## Table of mean nearest-neighbour distance and density for crystals of space group P3m1

For 11 crystals of space group P3m1 we computed the mean nearest-neighbour distance and density with PET-MAD-S 1.6 in UPET, and the results are collected in the table.

```
crystal      mean nearest-neighbour distance (Å)  density (g/cm³)
HgSiBi2                                   2.7441              7.7
Sc2GaB3Sb6                                2.4282              5.4
Al5In3As8                                 2.4983              4.5
Zn2Hg4Te3S3                               2.5835              6.9
Zn3SeS2                                   2.3523              4.6
NbWSiC                                    2.3077             10.0
Ge7Pb                                     2.4998              5.9
Al3CuPt                                   2.4780              7.3
Si5Sn3                                    2.4530              4.1
HfSi3C4                                   1.9286              5.5
HfMoCN                                    2.1890             11.5
```

For this set of crystals there is no obvious connection between the density and the mean nearest-neighbour distance. A similar density does not mean a similar mean nearest-neighbour distance. Sc2GaB3Sb6 and HfSi3C4 have 5.4 g/cm³ and 5.5 g/cm³ for the density, but 2.4282 Å and 1.9286 Å for the mean nearest-neighbour distance. If we split the table into the 3 crystals that contain carbon and the rest, the mean density comes out at 9.0 g/cm³ and 5.8 g/cm³ respectively. The highest density belongs to HfMoCN (11.5 g/cm³), the lowest density to Si5Sn3 (4.1 g/cm³).